Calculated distance to the site's neighbours and change in volume per atom for point defects in crystals that contain silicon

The distance to the site's neighbours and change in volume per atom in the following table were computed in the unnamed plane-wave code with PBE, for 13 point defects in crystals that contain silicon.

```
crystal      crystal structure                                                               defect  mean distance to neighbours (Å)  change in volume (%)
TiMoSi                    Ima2                                                               25% Ta                           2.9706                  1.47
Si2Ge13Sn                 P3m1                                           Bi-doped, cell of 48 atoms                           2.8029                  1.83
Si7Ge4Sn                    Cm                                           Sb-doped, cell of 24 atoms                           2.6742                  2.18
TiSi                      Pnma                                                               25% Nb                           2.6548                  0.91
CaIrSi3                   I4mm                                           As-doped, cell of 25 atoms                           2.6399                  0.87
Pt2Si3                P6_3/mmc                                           Pd-doped, cell of 30 atoms                           2.5577                 -0.08
Si3Sn                    P-4m2  As-doped, +1.6% biaxial strain in the (001) plane, cell of 32 atoms                           2.5145                 -0.12
TiWSi2                   P-6m2                                           Mn-doped, cell of 36 atoms                           2.4708                 -1.13
Si5Sn2Pb                    Cm                                            P-doped, cell of 32 atoms                           2.4428                 -2.80
SiGe6C                    P3m1                                            P-doped, cell of 32 atoms                           2.3971                 -0.55
Si2GeSn                    R3m                                            B-doped, cell of 28 atoms                           2.2443                 -3.24
Si3Ge2Sn2C3                R3m                                           As-doped, cell of 40 atoms                           2.1166                 -0.76
Si7SnC8                    R3m                                                              3.12% B                           1.9571                  0.64
```

The smallest distance to the site's neighbours belongs to Si7SnC8 with 3.12% B, at 1.9571 Å. The largest belongs to TiMoSi with 25% Ta, at 2.9706 Å. On the whole, the change in volume per atom tends to be larger where the distance to the site's neighbours is larger. Mn-doped TiWSi2 and Si7SnC8 with 3.12% B go against this. The distance to the site's neighbours of Mn-doped TiWSi2 is larger (2.4708 Å against 1.9571 Å), but its change in volume per atom is smaller than that of Si7SnC8 with 3.12% B (-1.13 % against 0.64 %).